**Computed maximum shift of a host atom, outward shift of the neighbours and defect formation energy of selected tellurium vacancies**

Listed are 6 tellurium vacancies together with their maximum shift of a host atom, outward shift of the neighbours and defect formation energy. The values were calculated in the unnamed code with PBE+D3(BJ).

```
crystal     crystal structure                                       defect  max. shift of a host atom (Å)  mean outward shift of neighbours (Å)  defect formation energy (eV)
TaW3Te2S6                P3m1   Te vacancy (next to 3 W), cell of 35 atoms                           0.10                                 -0.08                          1.54
BiSb3Te5Se                 Cm   Te vacancy (site 2 of 5), cell of 29 atoms                           0.19                                 -0.18                          1.65
NbWTeSe3                 P3m1                 Te vacancy, cell of 23 atoms                           0.28                                  0.15                          1.71
HfTe2               CdI2 type                 Te vacancy, cell of 26 atoms                           0.30                                  0.29                          1.84
Zr2TeS3                  P3m1                 Te vacancy, cell of 23 atoms                           0.62                                  0.22                          1.33
TiMoTe2Se2               P3m1  Te vacancy (next to 3 Ti), cell of 23 atoms                           0.69                                  0.26                          1.21
```

For most pairs of crystals in the table, the one with the larger maximum shift of a host atom also has the larger outward shift of the neighbours. An exception is the Te vacancy in BiSb3Te5Se compared with the Te vacancy in TaW3Te2S6: its maximum shift of a host atom is larger, 0.19 Å against 0.10 Å, yet its outward shift of the neighbours, -0.18 Å, is smaller than the -0.08 Å of the Te vacancy in TaW3Te2S6. Among the crystals listed, the Te vacancy in TiMoTe2Se2 has the largest maximum shift of a host atom, at 0.69 Å, and the Te vacancy in TaW3Te2S6 the smallest, at 0.10 Å. All defects considered here are neutral. Their energies are given for exchange of atoms with the pure elements.